The following table covers 13 crystals of space group I4/mmm. It shows their calculated elastic constant C11 and formation energy, obtained with MACE-MPA-0 in MACE.

```
crystal     C11 (GPa)  formation energy (eV/atom)
Sc2Ga2As3N      171.3                       -0.62
Ag2HgO2          90.4                       -0.19
V2WC3           546.6                       -0.27
ZrTa7C8         727.3                       -0.69
NaAgSe           20.9                       -0.60
SrGe4            81.3                       -0.21
Fe2NiPt         239.1                       -0.16
MgAu2            97.7                       -0.48
FeCo2Pd2        205.2                        0.02
Ba2TiTe4         60.1                       -1.28
SrC2            102.2                       -0.07
K2SrSb2O7       195.6                       -1.98
Ni2Pd           306.2                        0.03
```

The highest formation energy in this set belongs to Ni2Pd, and the lowest formation energy belongs to K2SrSb2O7. Their values are 0.03 eV/atom and -1.98 eV/atom. The elastic constant C11 does not follow the formation energy in any obvious way. Neither one rises or falls with the other across the table.